## Table of effective electron mass and band gap for crystals that contain cadmium

The table lists the effective electron mass and band gap of 7 crystals that contain cadmium, calculated with PBE in SIESTA 5.4.2. All calculations start from structures previously relaxed with LDA. No calculation is involved in the mean atomic mass. It is fixed by the formula.

```
crystal            electron mass (mₑ)  band gap (eV)  mean atomic mass (u)
Zn5CdHg2Te8 (Pm)                0.073          0.828                116.33
ScInCdO4 (R3m)                  0.254          1.417                 48.03
Cs2CdSe2O6 (R-3m)               0.636          4.062                 57.47
Zn2CdHg2Te5 (Cm)                0.048          0.574                128.23
ZnCd6S7 (I-4m2)                 0.146          1.507                 68.88
Zn5CdHg2Se8 (Pm)                0.076          0.674                 92.02
Zn5CdHg2S8 (Pm)                 0.154          1.352                 68.56
```

Effective electron mass and mean atomic mass mostly move in opposite directions in this set. Cs2CdSe2O6 and ScInCdO4 do not follow this: Cs2CdSe2O6 has the larger effective electron mass (0.636 mₑ against 0.254 mₑ), but its mean atomic mass is higher (57.47 u against 48.03 u). Band gaps calculated with PBE are usually smaller than measured ones.